For this part of the work we calculated the entropy at 298 K, volume per atom and elastic constant C13 of 7 crystals of space group P-4m2, using PBEsol as implemented in Quantum ESPRESSO 7.5, and the results are collected in the table below.

| crystal | entropy at 298 K (J/(K·mol of atoms)) | volume per atom (Å³) | C13 (GPa) |
|---|---|---|---|
| B2AsN | 11 | 9.42 | 105.7 |
| GeSiC2 | 11 | 11.08 | 127.6 |
| Al2PN | 17 | 14.76 | 101.3 |
| Si3Sn | 26 | 23.20 | 53.1 |
| Ga2AsP | 30 | 21.33 | 55.5 |
| AlInAs2 | 33 | 25.33 | 49.1 |
| MgHgS2 | 35 | 23.89 | 51.6 |

There is a general tendency for the elastic constant C13 to be lower where the volume per atom is larger, even if not every crystal follows it. The comparison between GeSiC2 and B2AsN runs the other way. Although the volume per atom of GeSiC2 is larger, at 11.08 Å³ against 9.42 Å³, its elastic constant C13 is higher, at 127.6 GPa against 105.7 GPa. The largest volume per atom in the table belongs to AlInAs2 (25.33 Å³), and the smallest to B2AsN (9.42 Å³).